### Calculated values of Fermi velocity and density of states near the Fermi level for crystals of two elements

Calculations with rVV10, performed in Quantum ESPRESSO 7.5, yield the Fermi velocity and density of states near the Fermi level of the 6 crystals of two elements listed below. Before these calculations, the structures were relaxed with PBE+D3(BJ). The mean atomic mass is determined by the formula alone and requires no calculation.

```json
[
  {"crystal": "GaSe", "structure": "rock salt", "mean Fermi velocity (×10⁵ m/s)": 9.94, "DOS within 0.2 eV of the Fermi level (states/eV per atom)": 0.4, "mean atomic mass (u)": 74.3},
  {"crystal": "BiSe", "structure": "rock salt", "mean Fermi velocity (×10⁵ m/s)": 9.87, "DOS within 0.2 eV of the Fermi level (states/eV per atom)": 0.7, "mean atomic mass (u)": 144.0},
  {"crystal": "WS3", "structure": "ReO3 type", "mean Fermi velocity (×10⁵ m/s)": 5.29, "DOS within 0.2 eV of the Fermi level (states/eV per atom)": 0.6, "mean atomic mass (u)": 70.0},
  {"crystal": "NbSe2", "structure": "R-3m", "mean Fermi velocity (×10⁵ m/s)": 4.69, "DOS within 0.2 eV of the Fermi level (states/eV per atom)": 0.6, "mean atomic mass (u)": 83.6},
  {"crystal": "NbS2", "structure": "R-3m", "mean Fermi velocity (×10⁵ m/s)": 4.55, "DOS within 0.2 eV of the Fermi level (states/eV per atom)": 0.6, "mean atomic mass (u)": 52.3},
  {"crystal": "NbO2", "structure": "R-3m", "mean Fermi velocity (×10⁵ m/s)": 2.64, "DOS within 0.2 eV of the Fermi level (states/eV per atom)": 0.9, "mean atomic mass (u)": 41.6}
]
```

The highest Fermi velocity in the table belongs to GaSe, with 9.94 ×10⁵ m/s, and the lowest to NbO2, with 2.64 ×10⁵ m/s. The Fermi velocity and the mean atomic mass tend to rise together across the table. A counterexample is provided by GaSe and BiSe. The Fermi velocity is 9.94 ×10⁵ m/s for GaSe and 9.87 ×10⁵ m/s for BiSe, so that of GaSe is higher. The mean atomic mass is 74.3 u for GaSe and 144.0 u for BiSe, so that of GaSe is lower.